For 9 elemental crystals, we calculated the density and volume per atom with revPBE+D3 as implemented in VASP.

```
crystal  structure  density (g/cm³)  volume per atom (Å³)
Mo             bcc            10.50                 15.17
V              bcc             6.70                 12.62
Eu             bcc             5.50                 45.92
Ge         diamond             5.08                 23.76
Ge          P4/mmm             4.72                 25.54
C         P6_3/mmc             3.50                  5.70
Si          P6/mmm             3.18                 14.68
Al             fcc             2.81                 15.95
Mg             hcp             1.77                 22.75
```

The data give no clear sign that the volume per atom depends on the density. We compute the density from the mean atomic mass and the volume per atom. The mass in u is divided by the volume in Å³. The quotient, multiplied by 1.6605, is the density in g/cm³. The largest volume per atom in the table belongs to Eu, at 45.92 Å³, and the smallest volume per atom to C, at 5.70 Å³.